## Calculated formation energy and effective hole mass of crystals of space group R3

Below are 11 crystals of space group R3, each with its formation energy and effective hole mass as calculated with PBEsol in VASP.

| crystal | formation energy (eV/atom) | hole mass (mₑ) |
|---|---|---|
| WSn3Pb3O12 | -1.61 | 2.94 |
| LiZr2BiO6 | -2.70 | 2.92 |
| LiMn2FeO6 | -1.77 | 2.27 |
| LiHf2BiO6 | -2.79 | 2.24 |
| Y3SbO6 | -3.03 | 2.24 |
| Y2AlGa3In2O12 | -2.37 | 1.90 |
| ScAlGa2Se6 | -0.79 | 1.00 |
| CsHgAs3O6 | -1.18 | 0.93 |
| ZnCdSi2S6 | -0.58 | 0.64 |
| Al2GaInS6 | -0.82 | 0.63 |
| ScGa5N6 | -0.78 | 0.54 |

In general, the formation energy falls as the effective hole mass rises, although not in every case. The tendency does not hold between WSn3Pb3O12 and LiHf2BiO6: the effective hole mass is 2.94 mₑ for WSn3Pb3O12 and 2.24 mₑ for LiHf2BiO6, but the formation energy is -1.61 eV/atom for WSn3Pb3O12 and -2.79 eV/atom for LiHf2BiO6, so WSn3Pb3O12 has the higher formation energy. Likewise, LiZr2BiO6 reaches a larger effective hole mass than Y3SbO6, 2.92 mₑ compared with 2.24 mₑ, while its formation energy is higher, with -2.70 eV/atom for LiZr2BiO6 and -3.03 eV/atom for Y3SbO6. ScGa5N6 marks the lower end of the effective hole mass values with 0.54 mₑ, and WSn3Pb3O12 the upper end with 2.94 mₑ.